**The minimum direct gap, effective hole mass and effective electron mass of crystals that contain sulfur**

We consider here 14 crystals that contain sulfur, whose minimum direct gap, effective hole mass and effective electron mass were computed with MS2 in VASP 6.6.1 and are listed in the table that follows. The geometries used here are those obtained from an earlier relaxation with r2SCAN.

| crystal | structure | minimum direct gap (eV) | hole mass (mₑ) | electron mass (mₑ) |
|---|---|---|---|---|
| Cd6Te4SeS | C222 | 0.8 | 0.199 | 0.083 |
| Zn6Te4SeS | C222 | 1.3 | 0.234 | 0.116 |
| Zn4Te2SeS | P3m1 | 0.6 | 0.305 | 0.138 |
| Zn2SeS | Cm | 2.0 | 0.445 | 0.156 |
| Zn2SeS | P3m1 | 1.8 | 0.417 | 0.156 |
| Cu4SiGeS6 | P1 | 0.7 | 0.495 | 0.206 |
| Mg2HgSe2S | Cmc2_1 | 2.0 | 0.538 | 0.221 |
| Mg2SeS | P3m1 | 3.4 | 0.854 | 0.257 |
| Ag3BiS3 | R3c | 1.5 | 0.471 | 0.423 |
| Ag3PS3 | R3c | 2.0 | 0.600 | 0.451 |
| Ag3AsS3 | R3c | 1.8 | 0.563 | 0.456 |
| YVS4 | I4_1/amd | 1.1 | 1.192 | 0.675 |
| Mg2PbSe2S | Cmc2_1 | 2.6 | 1.209 | 0.959 |
| K2As4S7 | C2/c | 2.2 | 1.665 | 1.611 |

Taken as a whole, the table shows the effective hole mass increasing with the effective electron mass, albeit not in every case. Compare Ag3BiS3 with Mg2HgSe2S: the effective electron mass is larger for Ag3BiS3 (0.423 mₑ, against 0.221 mₑ), whereas the effective hole mass is smaller (0.471 mₑ, against 0.538 mₑ).

Likewise, Ag3AsS3 has a larger effective electron mass than Mg2SeS (0.456 mₑ and 0.257 mₑ respectively), but the effective hole mass of Ag3AsS3, at 0.563 mₑ, is smaller than that of Mg2SeS, at 0.854 mₑ. Of the crystals in the table, K2As4S7 has the largest effective hole mass, at 1.665 mₑ, and Cd6Te4SeS the smallest, at 0.199 mₑ. Those crystals that contain tellurium, 3 in number, average 0.246 mₑ in effective hole mass, whereas the rest average 0.768 mₑ.